Table of volume per atom and density of states near the Fermi level for crystals that contain nitrogen

This table holds calculated values for 10 crystals that contain nitrogen. It gives their volume per atom and density of states near the Fermi level. r2SCAN in VASP 6.6.1 was used. Some of these crystals exist only on paper. Calculations of this kind do not show which ones can be made.

```
crystal    structure  volume per atom (Å³)  DOS within 0.2 eV of the Fermi level (states/eV per atom)
Ti3NbN4        Pm-3m                 9.961                                                       0.43
HfW2MoN4       P-3m1                10.447                                                       0.33
ZrTiN2          C2/m                10.903                                                       0.40
Nb3AlN4        Pm-3m                10.643                                                       0.53
Ta4RuN5        P-6m2                10.802                                                       0.39
Hf2V2CN3        C2/m                10.402                                                       0.49
ZrHf3C2N2     I4/mmm                12.100                                                       0.21
GaIn3AsN3         Pm                17.174                                                       0.10
Sc4C3N         Pm-3m                12.512                                                       0.58
PaN         wurtzite                18.416                                                       1.18
```

The volume per atom is largest for PaN (18.416 Å³) and smallest for Ti3NbN4 (9.961 Å³). There is no clear link between the volume per atom and the density of states near the Fermi level here.